## Calculated mean nearest-neighbour distance and density for crystals of space group P-6m2

For 11 crystals of space group P-6m2, mean nearest-neighbour distance and density as calculated with vdW-DF-C09 using SIESTA 5.4.2. Mean atomic mass follows from the formula, not from the calculations.

```
crystal    mean atomic mass (u)  mean nearest-neighbour distance (Å)  density (g/cm³)
BN                         12.4                                 1.46              2.4
MgAl2SiO6                  20.2                                 1.81              3.5
MgGa2SiO6                  28.8                                 1.84              4.7
AlBAsN                     31.7                                 1.89              3.5
MgIn2SiO6                  37.8                                 1.93              5.4
NbPCl                      53.1                                 2.51              4.7
Ti2ReWS8                   60.2                                 2.42              5.6
ZrHfN2                     74.4                                 2.27             10.5
TaNbN2                     75.5                                 2.22             11.7
Al2CuPt                    78.1                                 2.59              9.0
ScInAsI                    90.4                                 2.77              4.9
```

Mean nearest-neighbour distance is largest for ScInAsI (2.77 Å) and smallest for BN (1.46 Å). Mostly, a crystal with a higher mean atomic mass also has a larger mean nearest-neighbour distance. Against the trend, TaNbN2 has a higher mean atomic mass than NbPCl, 75.5 u against 53.1 u, while its mean nearest-neighbour distance of 2.22 Å is smaller than the 2.51 Å of NbPCl. Mean nearest-neighbour distance rises steadily along MgAl2SiO6 1.81 Å, MgGa2SiO6 1.84 Å, MgIn2SiO6 1.93 Å, where one element moves down its group.